Films with (100) faces: calculated surface energy and mean nearest-neighbour distance

We calculated the surface energy and mean nearest-neighbour distance of 11 films with (100) faces with PBE in VASP. The results are collected in the table below.

\begin{tabular}{lrrrr}
\hline
crystal & crystal structure & film & surface energy (J/m²) & mean nearest-neighbour distance (Å) \\
\hline
Cs2SnCl6(100) & Fm-3m & 11.4 Å & 0.1 & 2.740 \\
Cd5TeSe4(100) & I-4m2 & 4.5 Å & 0.2 & 2.626 \\
MgZn4Te4Se(100) & Imm2 & 4.4 Å & 0.2 & 2.561 \\
TiIrO4(100) & I-4m2 & 3.9 Å & 0.5 & 1.875 \\
Na2HgO2(100) & I4/mmm & 5.2 Å & 0.6 & 2.074 \\
CaPd2As2(100) & I4/mmm & 4.4 Å & 0.7 & 2.547 \\
GaBP2(100) & P-4m2 & 5.3 Å & 1.0 & 2.126 \\
NiRuSi4(100) & C2/m & 6.3 Å & 1.2 & 2.351 \\
WSiGe(100) & Cmmm & 9.3 Å & 1.9 & 2.561 \\
TiTaRu2(100) & Pmma & 6.7 Å & 2.3 & 2.639 \\
NbWMo(100) & Fmm2 & 4.8 Å & 3.2 & 2.556 \\
\hline
\end{tabular}

Of all crystals in the table, Cs2SnCl6(100) has the largest mean nearest-neighbour distance and TiIrO4(100) the smallest. There is no clear trend linking the surface energy to the mean nearest-neighbour distance in this set of crystals.